Calculation of minimum direct gap, maximum zone-centre phonon frequency without LO shift and isotopically pure lattice thermal conductivity at 300 K for crystals of space group R3m

For 8 crystals of space group R3m, the minimum direct gap, maximum zone-centre phonon frequency without LO shift and isotopically pure lattice thermal conductivity at 300 K were calculated with r2SCAN using the unnamed plane-wave code, and the values are given below.

| crystal | minimum direct gap (eV) | max. phonon at Γ, no LO shift (cm⁻¹) | lattice thermal conductivity at 300 K, single isotopes (W/(m K)) |
|---|---|---|---|
| Mg2ZnCd2Te5 | 1.566 | 279.4 | 4.9 |
| Mg2Cd3Te5 | 1.599 | 271.1 | 5.4 |
| Zn5Te2Se3 | 1.038 | 235.6 | 10.5 |
| Al2GaIn2Sb5 | 0.242 | 321.7 | 14.4 |
| AlGa2In2As5 | 0.360 | 364.8 | 17.8 |
| AlGaIn2As4 | 0.438 | 363.7 | 19.3 |
| Ga5SbAsP3 | 0.173 | 373.5 | 23.2 |
| AlGa4P5 | 2.183 | 458.7 | 60.7 |

The highest isotopically pure lattice thermal conductivity at 300 K in the table is found for AlGa4P5 (60.7 W/(m K)), the lowest for Mg2ZnCd2Te5 (4.9 W/(m K)). Where the isotopically pure lattice thermal conductivity at 300 K is higher, the maximum zone-centre phonon frequency without LO shift is mostly higher too.

This tendency is not followed by Zn5Te2Se3 and Mg2ZnCd2Te5. Although Zn5Te2Se3 has the higher isotopically pure lattice thermal conductivity at 300 K (10.5 W/(m K), compared with 4.9 W/(m K) for Mg2ZnCd2Te5), its maximum zone-centre phonon frequency without LO shift of 235.6 cm⁻¹ is lower than the 279.4 cm⁻¹ of Mg2ZnCd2Te5. For the 3 entries that contain tellurium, the mean isotopically pure lattice thermal conductivity at 300 K comes to 6.9 W/(m K). The other entries give a mean of 27.1 W/(m K).